### Calculated onset of strong absorption, density and median optical transition energy of crystals of three elements

HSE06 calculations in VASP 6.6.1 give the onset of strong absorption, density and median optical transition energy of the 9 crystals of three elements listed here.

| crystal | structure | onset of absorption above 10 per μm (eV) | density (g/cm³) | median optical transition energy (eV) |
|---|---|---|---|---|
| Mg3BN3 | P4/mmm | 4.630 | 2.808 | 9.09 |
| LiNbO3 | P4mm | 5.311 | 3.945 | 9.09 |
| Sc3Ga5N8 | I-4m2 | 4.650 | 4.932 | 7.78 |
| CaAg2S2 | P-3m1 | 3.694 | 5.085 | 6.63 |
| ScGa3N4 | P-43m | 4.525 | 5.308 | 8.03 |
| GeSiO3 | cubic perovskite | 3.779 | 5.433 | 7.75 |
| SrSnO3 | I4/mcm | 5.242 | 6.382 | 11.07 |
| Ba2SnO4 | I4/mmm | 5.368 | 6.636 | 10.54 |
| VAuO3 | R-3 | 2.526 | 7.995 | 5.44 |

Across this table, density and onset of strong absorption are not clearly related. VAuO3 has the highest density, 7.995 g/cm³, and Mg3BN3 the lowest, 2.808 g/cm³.

The mean density is 4.349 g/cm³ among the 3 crystals that contain nitrogen and 5.913 g/cm³ among the rest. For LiNbO3, onset of strong absorption 5.311 eV and density 3.945 g/cm³, for Ba2SnO4, 5.368 eV and 6.636 g/cm³: close in onset of strong absorption, clearly apart in density.